# Computed elastic constant C12 and Debye temperature in crystals of space group Pm-3m

Using SevenNet 0.13.0 with SevenNet-0, I calculated the elastic constant C12 and Debye temperature of 12 crystals of space group Pm-3m, as listed below.

```
crystal   C12 (GPa)  elastic Debye temperature (K)
Ti3VC4          174                            841
Zr3VC4          111                            685
Hf3VC4          115                            527
Mg3ZnS4          56                            434
V3CdN           147                            419
Ca3GeN           28                            413
Ca3GeO           37                            380
Ca3InO           36                            336
Mg3GaN           48                            331
Ca3GeP           14                            324
MgZn3Se4         51                            290
MnSn3Te4          0                            164
```

There was a general tendency for a higher Debye temperature to go with a higher elastic constant C12. This did not hold for Ca3GeN compared with MgZn3Se4. With a higher Debye temperature of 413 K against 290 K, Ca3GeN still had a lower elastic constant C12, 28 GPa against 51 GPa. Another exception was Zr3VC4. Its Debye temperature of 685 K was higher than the 419 K of V3CdN, but its elastic constant C12, 111 GPa, was lower than the 147 GPa of V3CdN. Of all the crystals in the table, Ti3VC4 came out with the highest Debye temperature, 841 K, while MnSn3Te4 came out with the lowest Debye temperature, 164 K.